# Computed Debye temperature, volume per atom and bulk modulus for crystals of space group Pmm2

For 9 crystals of space group Pmm2 I calculated Debye temperature, volume per atom and bulk modulus with MACE-MPA-0+D3(BJ). The runs were done in MACE, and the results are in the table. Unlike the other columns, mean atomic mass follows from the formula and was not calculated.

| crystal | elastic Debye temperature (K) | mean atomic mass (u) | volume per atom (Å³) | bulk modulus (GPa) |
|---|---|---|---|---|
| Al2In2Bi3P | 160 | 117.69 | 31.110 | 49 |
| AlGaIn2Sb3As | 215 | 95.82 | 29.916 | 52 |
| Al2In2Sb3P | 230 | 84.98 | 29.022 | 57 |
| Al2In2As3P | 284 | 67.42 | 24.749 | 74 |
| ZrHfSeO3 | 330 | 66.11 | 16.055 | 91 |
| CaZn3O4 | 335 | 37.53 | 13.271 | 111 |
| Zn2Cd2GePbO8 | 342 | 54.53 | 12.878 | 132 |
| KLaHf2O6 | 459 | 63.10 | 13.868 | 154 |
| TaNb3N4 | 624 | 64.46 | 10.758 | 390 |

Without exception, a crystal ranked higher in Debye temperature is also ranked higher in bulk modulus.